Below are the bulk modulus, Debye temperature and Poisson's ratio for 11 crystals of three elements. I computed every value with PBEsol in GPAW 26.7.0.

| crystal | bulk modulus (GPa) | elastic Debye temperature (K) | Poisson's ratio |
|---|---|---|---|
| TiSi2C3 (P3m1) | 200.14 | 719.6 | 0.32 |
| Ta2Al3Rh (P6_3/mmc) | 187.12 | 441.6 | 0.26 |
| MoTeO6 (P4mm) | 180.35 | 658.4 | 0.25 |
| TiCrSi2 (Imm2) | 172.48 | 579.5 | 0.29 |
| AlCuRu (half-Heusler) | 159.53 | 203.4 | 0.45 |
| CdCoF4 (Cmmm) | 102.61 | 320.8 | 0.38 |
| NbCu3S4 (P-43m) | 45.24 | 310.5 | 0.25 |
| Ca2MgTe3 (P-3m1) | 43.57 | 254.1 | 0.25 |
| NaSnP (P6_3mc) | 33.28 | 260.3 | 0.25 |
| NaLiCl2 (P4/mmm) | 31.06 | 362.2 | 0.25 |
| K2NiAs2 (Cmcm) | 23.55 | 212.0 | 0.26 |

TiSi2C3 has the highest Debye temperature in the table (719.6 K), and AlCuRu has the lowest Debye temperature (203.4 K). As a rough rule, a higher Debye temperature comes with a higher bulk modulus in these crystals. I note NaLiCl2 as an exception. Against AlCuRu, it has the higher Debye temperature (362.2 K against 203.4 K), while its bulk modulus is lower (31.06 GPa against 159.53 GPa).